For 8 crystals that contain tellurium, the table gives the minimum direct gaps obtained from vdW-DF2 calculations in SIESTA 5.4.2. Structures used here come from an earlier relaxation with rev-vdW-DF2. The column of mean atomic mass needs no calculation, since it follows from the formula.

```
crystal	structure	minimum direct gap (eV)	mean atomic mass (u)
SnSb2Te4	R-3m	0.19	124.66
GeSb2Te4	R3m	0.24	118.08
SnBiSbTe4	C2/m	0.27	137.12
ScGe2SbTe5	P3m1	0.36	105.55
ScSnSbTe4	R3m	0.48	113.69
W2Mo2Te7Se	P3m1	0.63	127.65
ScGeBiTe4	R3m	0.74	119.57
WMoTe2Se2	P3m1	1.10	115.49
```

The largest minimum direct gap in the table belongs to WMoTe2Se2 (1.10 eV), the smallest to SnSb2Te4 (0.19 eV). No clear link between the minimum direct gap and the mean atomic mass appears among these crystals. The 5 crystals that contain antimony have a mean minimum direct gap of 0.31 eV, the others one of 0.82 eV.